### Ionisation energy, minimum direct gap and electron affinity for a set of films with (110) faces

Calculations with PBEsol in Quantum ESPRESSO provided the ionisation energy, minimum direct gap and electron affinity of the 16 films with (110) faces in the table.

<table>
<tr><th>crystal</th><th>crystal structure</th><th>film</th><th>ionisation energy (eV)</th><th>minimum direct gap (eV)</th><th>electron affinity (eV)</th></tr>
<tr><td>Zr3Sn3Se2S10(110)</td><td>–</td><td>8 Å, Se at the surface</td><td>6.062</td><td>0.726</td><td>5.3</td></tr>
<tr><td>HfSnS4(110)</td><td>Imma</td><td>7.7 Å</td><td>6.188</td><td>0.907</td><td>5.3</td></tr>
<tr><td>Cd2SeS(110)</td><td>–</td><td>8 Å, S at the surface</td><td>5.253</td><td>0.359</td><td>4.9</td></tr>
<tr><td>Ga5In2N7(110)</td><td>–</td><td>11 Å, In at the surface</td><td>4.748</td><td>0.217</td><td>4.5</td></tr>
<tr><td>Al2AsP(110)</td><td>–</td><td>8 Å, P at the surface</td><td>5.546</td><td>1.529</td><td>4.4</td></tr>
<tr><td>Al2SbAs(110)</td><td>–</td><td>8 Å, Sb at the surface</td><td>4.744</td><td>0.886</td><td>4.3</td></tr>
<tr><td>CaC2(110)</td><td>I4/mmm</td><td>8.1 Å</td><td>4.893</td><td>1.764</td><td>3.6</td></tr>
<tr><td>AlN(110)</td><td>zinc blende</td><td>7.7 Å</td><td>5.534</td><td>2.622</td><td>3.2</td></tr>
<tr><td>CsBrF(110)</td><td>I4/mmm</td><td>12.1 Å</td><td>5.670</td><td>2.624</td><td>3.1</td></tr>
<tr><td>Na2Te(110)</td><td>antifluorite</td><td>10.2 Å</td><td>4.691</td><td>2.133</td><td>2.6</td></tr>
<tr><td>Mg4ZnO5(110)</td><td>I4/mmm</td><td>6.3 Å</td><td>4.880</td><td>3.031</td><td>2.3</td></tr>
<tr><td>NaLaS2(110)</td><td>I4_1/amd</td><td>8.1 Å</td><td>4.737</td><td>2.481</td><td>2.3</td></tr>
<tr><td>Na2PS3(110)</td><td>C2/m</td><td>11.1 Å</td><td>4.976</td><td>3.133</td><td>2.2</td></tr>
<tr><td>SnC(110)</td><td>zinc blende</td><td>3.6 Å, H-capped</td><td>4.998</td><td>3.317</td><td>2.1</td></tr>
<tr><td>Cs5Br2Cl3(110)</td><td>–</td><td>14 Å, Br at the surface</td><td>5.283</td><td>4.117</td><td>1.2</td></tr>
<tr><td>C(110)</td><td>diamond</td><td>20.1 Å, H-capped</td><td>2.964</td><td>1.974</td><td>1.0</td></tr>
</table>

The minimum direct gap tends to decrease as the electron affinity increases: crystals whose electron affinity is larger mostly have a smaller minimum direct gap. An exception is Mg4ZnO5(110): its electron affinity is larger than that of C(110) (2.3 eV against 1.0 eV), yet its minimum direct gap is larger (3.031 eV against 1.974 eV). The largest minimum direct gap in the table is found for Cs5Br2Cl3(110), with 4.117 eV. The smallest minimum direct gap is that of Ga5In2N7(110), with 0.217 eV.